**Point defects in crystals that contain iron: maximum atomic spin moment and defect formation energy**

The table lists the maximum atomic spin moment and defect formation energy of 11 point defects in crystals that contain iron, calculated with LDA in VASP.

| crystal | crystal structure | defect | max. spin moment of an atom (μB) | defect formation energy (eV) |
|---|---|---|---|---|
| FeNi3Pt4 | P-4m2 | Fe-on-Ni antisite (next to 4 Ni and 8 Pt), cell of 32 atoms | 2.80 | -0.2 |
| FeNi3 | Cu3Au type | Ni vacancy, cell of 31 atoms | 2.75 | 1.8 |
| Fe4Co3Pd | Im-3m | Co vacancy, cell of 31 atoms | 2.66 | 1.6 |
| Fe3CoNiPt | P3m1 | Co-on-Fe antisite (next to 3 Co, 6 Fe, 3 Ni and 2 Pt), cell of 36 atoms | 2.49 | -0.1 |
| Sr2FeCoO6 | Fm-3m | Fe-on-Co antisite, cell of 40 atoms | 2.49 | -1.4 |
| InFeO3 | P6_3/mmc | Fe vacancy, cell of 29 atoms | 2.48 | 2.5 |
| FeCoNi | Imm2 | Fe vacancy, cell of 26 atoms | 2.40 | 2.0 |
| Fe2Ni | I4/mmm | Fe vacancy, −0.5% biaxial strain in the (001) plane, cell of 26 atoms | 2.27 | 2.1 |
| MnFeCoSi | F-43m | Co-on-Si antisite, cell of 32 atoms | 2.20 | 2.0 |
| KFe2As2 | I4/mmm | As vacancy, cell of 24 atoms | 1.66 | 3.1 |
| Fe3CoB2 | Fmm2 | Fe vacancy (next to 4 B, 3 Co and 8 Fe), +1.6% biaxial strain in the (010) plane, cell of 23 atoms | 1.61 | 2.4 |

The defect formation energy ranges from -1.4 eV for the Fe-on-Co antisite in Sr2FeCoO6 to 3.1 eV for the As vacancy in KFe2As2. The defect formation energy mostly falls as the maximum atomic spin moment rises across the table. The Fe vacancy in InFeO3 has a larger maximum atomic spin moment than the Co-on-Si antisite in MnFeCoSi (2.48 μB against 2.20 μB). Its defect formation energy, at 2.5 eV, is nevertheless higher than the 2.0 eV of the Co-on-Si antisite in MnFeCoSi. The tendency also fails for the Ni vacancy in FeNi3 compared with the Fe-on-Co antisite in Sr2FeCoO6. Although the Ni vacancy in FeNi3 has a larger maximum atomic spin moment, 2.75 μB against 2.49 μB, its defect formation energy is higher: 1.8 eV against -1.4 eV.

The defects carry no charge, and the energies assume exchange of atoms with the pure elements.